# Calculated energy above the bulk, layer spacing and band gap of sheets that contain molybdenum

For 9 sheets that contain molybdenum I calculated the energy above the bulk, layer spacing and band gap with rev-vdW-DF2, using VASP, and the following table sets out the results.

| crystal | form | energy above the bulk (J/m²) | layer spacing (Å) | band gap (eV) |
|---|---|---|---|---|
| MoBiN3 | 2 layers | 2.7 | 4.9642 | 0.00 |
| MoSeS | 4 layers | 0.5 | 6.3475 | 0.00 |
| ReMoS4 | 2 layers | 0.4 | 6.1554 | 0.00 |
| MoSnO5 | 2 layers | 0.4 | 7.0859 | 2.35 |
| Mo4Te2SeS5 | 2 layers | 0.4 | 6.6299 | 0.68 |
| MoS2 | 3 layers | 0.4 | 6.1915 | 1.09 |
| MoSe2 | 5 layers | 0.4 | 6.5184 | 0.88 |
| WMo2Se6 | 2 layers | 0.4 | 6.5174 | 1.21 |
| TaMoO4 | 2 layers | 0.3 | 4.9549 | 0.00 |

If I compare two crystals from the table, the one with the larger layer spacing more often than not has the larger band gap. I would point to Mo4Te2SeS5 and MoS2 as a case that goes against this. Although Mo4Te2SeS5 has the larger layer spacing (6.6299 Å, compared with 6.1915 Å), its band gap (0.68 eV) is smaller than that of MoS2 (1.09 eV).

Among the 4 crystals that contain selenium, the layer spacing averages 6.5033 Å. Among the others it averages 5.8704 Å. If we sort the table by layer spacing, TaMoO4 comes at one end with 4.9549 Å and MoSnO5 at the other with 7.0859 Å. A near match in layer spacing, 6.1554 Å for ReMoS4 and 6.1915 Å for MoS2, does not carry over to the band gap, which is 0.00 eV and 1.09 eV.